**Computed lattice parameter a and density for crystals of space group R-3m that contain carbon**

The table lists the lattice parameter a and density of 18 crystals of space group R-3m that contain carbon, calculated with PBE in SIESTA. With PBE, volumes usually come out slightly too large and densities correspondingly slightly too low.

| crystal | a (Å) | density (g/cm³) |
|---|---|---|
| HfTaC2 | 3.2271 | 13.39 |
| Ta2NbW2C5 | 3.1409 | 13.36 |
| Ta5Al2C3 | 3.1047 | 11.91 |
| HfNbC2 | 3.2248 | 10.31 |
| Hf5Al2C3 | 3.2898 | 10.21 |
| Zr2Hf2C3N | 3.2992 | 9.64 |
| ZrHfC2 | 3.3121 | 9.49 |
| ZrMoC2 | 3.1970 | 7.57 |
| In2CO | 3.4451 | 7.52 |
| ZrNbC2 | 3.2443 | 7.13 |
| Zr2CO | 3.2947 | 6.81 |
| NbVC2 | 3.0796 | 6.81 |
| TiNbC2 | 3.1253 | 6.35 |
| HfTi6C7 | 3.1069 | 6.17 |
| ZrAlC2 | 3.2723 | 5.08 |
| Ti4C3N | 3.0571 | 4.97 |
| Al4C3 | 3.3642 | 2.90 |
| MgCN2 | 3.3104 | 2.36 |

At the extremes of lattice parameter a stand In2CO with 3.4451 Å and Ti4C3N with 3.0571 Å. No clear relation between density and lattice parameter a emerges from the table.

Among the crystals, 3 contain titanium. Their mean lattice parameter a is 3.0964 Å, that of the others 3.2537 Å. The lattice parameter a follows no single direction in the series TiNbC2 3.1253 Å, ZrNbC2 3.2443 Å, HfNbC2 3.2248 Å, where one element moves down its group.